# Crystals of four elements, with calculated maximum atomic spin moment and band gap

The following 9 crystals of four elements were calculated with HSE06 in the unnamed plane-wave code, and the table reports their maximum atomic spin moment and band gap. The geometries were taken from an earlier relaxation performed with PBE. The mean atomic mass given in the table is derived from the composition alone.

```
crystal    structure  mean atomic mass (u)  max. spin moment of an atom (μB)  band gap (eV)
Sr2NiTeO6       I4/m                  45.8                              1.73          3.261
Gd2LuScO6     P2_1/c                  63.0                              6.87          6.269
Ba2NaOsO6      Fm-3m                  58.4                              0.50          0.000
Ba2CoH6O6     P2_1/c                  29.0                              2.59          4.632
TiVW2O8         Immm                  49.5                              1.51          0.000
HfTi2VSe8       Pmmm                  79.7                              1.75          0.000
ZrFe2WO8        Amm2                  42.9                              3.86          2.985
Zr2FeCuO6         R3                  39.8                              4.08          1.484
TiRuPb2O6       Pmm2                  65.9                              1.11          0.000
```

Crystals with a larger band gap tend to have a larger maximum atomic spin moment as well, although the trend is not without exceptions. The trend does not hold for Sr2NiTeO6 and Zr2FeCuO6. Although the band gap of Sr2NiTeO6 is larger (3.261 eV compared with 1.484 eV), its maximum atomic spin moment of 1.73 μB is smaller than the 4.08 μB of Zr2FeCuO6.